For 10 crystals of space group P-6m2, the densities of states near the Fermi level were calculated with MS2 using GPAW 26.7.0. The values are given below. Geometries were taken from a previous relaxation with PBE+D3(BJ). Unlike the other columns, the mean atomic mass is taken from the formula rather than from the calculations.

| crystal | DOS within 0.2 eV of the Fermi level (states/eV per atom) | mean atomic mass (u) |
|---|---|---|
| TaSbSe4 | 0.620 | 103.10 |
| ReMoSe4 | 0.545 | 99.67 |
| VInP2I2 | 0.392 | 80.25 |
| NbSeS | 0.840 | 67.98 |
| NbBi2SbI2 | 0.688 | 147.74 |
| ReWTe2Se2 | 0.447 | 130.53 |
| ReMoS4 | 0.560 | 68.40 |
| TaReTe2S2 | 0.569 | 114.41 |
| ZrTeSe | 0.352 | 99.27 |
| TiWTe2Se2 | 0.425 | 107.47 |

In terms of density of states near the Fermi level, NbSeS comes out on top with 0.840 states/eV per atom, and ZrTeSe at the bottom with 0.352 states/eV per atom. The values of mean atomic mass show no clear dependence on density of states near the Fermi level here. ReMoS4 and TaReTe2S2 have almost the same density of states near the Fermi level (0.560 states/eV per atom and 0.569 states/eV per atom), but clearly differ in mean atomic mass (68.40 u and 114.41 u).